Crystals of space group P-43m: Young's modulus, mean nearest-neighbour distance and formation energy

For 12 crystals of space group P-43m, we calculated the Young's modulus, mean nearest-neighbour distance and formation energy with PBE, using CP2K 2026.2, and collect the results here. Mean atomic masses come from the chemical formulas, not from the calculations.

| crystal | Young's modulus (GPa) | mean nearest-neighbour distance (Å) | formation energy (eV/atom) | mean atomic mass (u) |
|---|---|---|---|---|
| Hf3SnC4 | 120.85 | 2.1830 | −0.037 | 88 |
| Cs4SnS4 | 11.65 | 2.9525 | −0.973 | 87 |
| Si3Ge4Pb | 101.86 | 2.4917 | 0.158 | 73 |
| TaSi3Ge4 | 67.24 | 2.4661 | 0.421 | 69 |
| Rb4SnS4 | 15.40 | 2.8727 | −0.942 | 65 |
| AlIn3P4 | 89.14 | 2.4740 | −0.351 | 62 |
| Si3Ge5 | 128.07 | 2.4404 | 0.035 | 56 |
| SiSn3C4 | 246.60 | 2.0415 | 0.666 | 54 |
| K4SnS4 | 19.12 | 2.8055 | −0.947 | 45 |
| Al3InP4 | 109.33 | 2.4163 | −0.550 | 40 |
| Ge3C5 | 407.09 | 1.7892 | 0.718 | 35 |
| AlB3P4 | 246.20 | 2.0644 | −0.247 | 23 |

Of all entries, Ge3C5 has the highest Young's modulus, at 407.09 GPa, and Cs4SnS4 the lowest, at 11.65 GPa. Broadly, a higher Young's modulus goes with a smaller mean nearest-neighbour distance in this set.

Despite a Young's modulus of 101.86 GPa, higher than the 67.24 GPa of TaSi3Ge4, Si3Ge4Pb has a mean nearest-neighbour distance of 2.4917 Å, which is larger than the 2.4661 Å of TaSi3Ge4. Mean Young's modulus: 258.18 GPa for the 3 crystals that contain carbon, 87.56 GPa for the others. The series K4SnS4 19.12 GPa, Rb4SnS4 15.40 GPa, Cs4SnS4 11.65 GPa shows the Young's modulus going down at each step down the group.